### Calculated density of states near the Fermi level, minimum optical phonon frequency and density of crystals that contain manganese

In this table you will find 12 crystals that contain manganese. I computed their density of states near the Fermi level, minimum optical phonon frequency and density with PBEsol, running GPAW 26.7.0.

| crystal | DOS within 0.2 eV of the Fermi level (states/eV per atom) | min. optical phonon at Γ (cm⁻¹) | density (g/cm³) |
|---|---|---|---|
| Mn2Al3Co (P4/mmm) | 0.5 | 158 | 5.61 |
| TaMn2Al (Heusler) | 0.8 | 225 | 10.08 |
| MnCo2Pb (Heusler) | 0.4 | 181 | 11.63 |
| MnInH3 (R3m) | 0.3 | 92 | 7.17 |
| Mn2ZnAl (P4/mmm) | 0.7 | 177 | 6.58 |
| Mn2AuIr (P4/mmm) | 1.1 | 75 | 14.48 |
| Mn2CdSi (P4/mmm) | 0.6 | 115 | 7.78 |
| MnRu2Si (Heusler) | 0.6 | 210 | 9.43 |
| MnB2 (P6/mmm) | 0.3 | 391 | 5.73 |
| MnFeGe4 (I422) | 0.5 | 143 | 7.95 |
| La2MnGa6 (Fm-3m) | 0.3 | 90 | 7.12 |
| MnAlCu2 (Heusler) | 0.3 | 158 | 6.91 |

I find the highest minimum optical phonon frequency for MnB2, at 391 cm⁻¹, and the lowest for Mn2AuIr, at 75 cm⁻¹. A plot of density against minimum optical phonon frequency for these crystals would show no clear trend.